Table of band gaps for crystals of space group C2/m that contain oxygen

I ran HSE06@PBE calculations in GPAW for 16 crystals of space group C2/m that contain oxygen. The table gives their band gaps. I took structures that had already been relaxed with r2SCAN. The mean atomic mass is simply taken from the composition.

```
crystal,band gap (eV),mean atomic mass (u)
TaNO,3.573,70.32
HfWO5,3.765,63.19
TaAlO4,6.038,45.32
LaTaPb2O6,2.967,83.03
Mg4Zn3O7,4.126,28.95
Na2HfZnO4,4.759,44.23
Na2CO3,5.995,17.66
ZnSn2O3,1.972,58.47
Mg2P2O7,7.559,20.23
LaYO3,5.826,55.16
Ta8Ag2O21,4.240,64.49
Ba2TaBiO6,3.643,76.06
ZrSi2GeO8,5.151,29.00
Ba2LaSbO6,5.909,63.13
HfSi3O8,5.521,32.56
WPb2O5,4.027,84.78
```

Mean atomic mass and band gap mostly move in opposite directions. Where the mean atomic mass is higher, the band gap is usually smaller. Ba2LaSbO6 is one case that doesn't fit. Its mean atomic mass of 63.13 u is higher than the 28.95 u of Mg4Zn3O7. Its band gap of 5.909 eV is larger than the 4.126 eV of Mg4Zn3O7. 3 crystals in the table contain zinc. Their mean band gap is 3.619 eV, against 4.940 eV for the others.